The table lists 15 crystals of space group Cc. For each, it gives the band gap, effective electron mass and volume per atom. All values were calculated with PBE in Quantum ESPRESSO.

\begin{tabular}{lrrr}
\hline
crystal & band gap (eV) & electron mass (mₑ) & volume per atom (Å³) \\
\hline
AlGaInN3 & 1.6 & 0.2 & 12.6 \\
Ge2SiN4 & 2.4 & 0.3 & 11.0 \\
BaSeS & 1.1 & 0.3 & 32.2 \\
Si3Ge3N8 & 3.2 & 0.4 & 11.7 \\
SiGeN2O & 3.7 & 0.4 & 13.2 \\
YAlO3 & 3.8 & 0.5 & 15.1 \\
NaHgAsS3 & 1.7 & 0.6 & 24.9 \\
ScAlO3 & 4.2 & 0.6 & 14.8 \\
InP3O9 & 4.4 & 0.6 & 13.8 \\
HfGeN2O & 3.3 & 0.6 & 17.6 \\
NbBiO5 & 0.7 & 0.7 & 13.4 \\
NbAsO5 & 2.0 & 0.8 & 12.6 \\
TiRuO3 & 0.8 & 1.5 & 10.4 \\
BaLiB3S6 & 2.8 & 1.6 & 23.3 \\
SrLiB3S6 & 2.9 & 1.9 & 21.8 \\
\hline
\end{tabular}

Among these crystals, SrLiB3S6 has the largest effective electron mass. AlGaInN3 has the smallest one. Compare the effective electron mass with the volume per atom. No clear pattern appears. Split the table into two groups. The 5 crystals that contain nitrogen have a mean effective electron mass of 0.4 mₑ. The rest average 0.9 mₑ.

A band gap calculated with PBE is usually smaller than the measured one.